The change in volume per atom and distance to the site's neighbours of 13 point defects in crystals that contain nitrogen were obtained from PBE calculations run in the unnamed plane-wave code, and the results are tabulated here.

| crystal | crystal structure | defect | change in volume (%) | mean distance to neighbours (Å) |
|---|---|---|---|---|
| Ca2Mg4AsN3 | Cm | Na-doped, cell of 30 atoms | -0.38 | 2.722 |
| TaWN2 | Pmm2 | As-doped, cell of 24 atoms | 5.30 | 2.419 |
| Zr8CN7 | C2/m | O-doped, cell of 32 atoms | 0.10 | 2.373 |
| Hf2CN | C2/m | 25% O | 0.22 | 2.352 |
| YSc4N5 | C2/m | 4% C | 0.45 | 2.333 |
| Al2InN3 | Cmc2_1 | S-doped, cell of 36 atoms | 4.22 | 2.274 |
| AlN | wurtzite | S-doped, cell of 48 atoms | 3.30 | 2.254 |
| InN | wurtzite | 5.56% Pb | 1.21 | 2.250 |
| TiN | rock salt | 12.5% O | 0.69 | 2.217 |
| NbMoN2 | Pmm2 | 25% C | 0.81 | 2.212 |
| GaAlN2 | R-3m | 25% Ge | 2.56 | 2.159 |
| Sc3AlGa2N6 | Cm | O-doped, cell of 36 atoms | -0.69 | 2.124 |
| Mg2SiSnN4 | I-4 | C-doped, cell of 40 atoms | 0.89 | 1.856 |

No crystal in the table had a distance to the site's neighbours above that of Na-doped Ca2Mg4AsN3, which was 2.722 Å, or below that of C-doped Mg2SiSnN4, which was 1.856 Å. No clear relation between the change in volume per atom and the distance to the site's neighbours was seen in this table.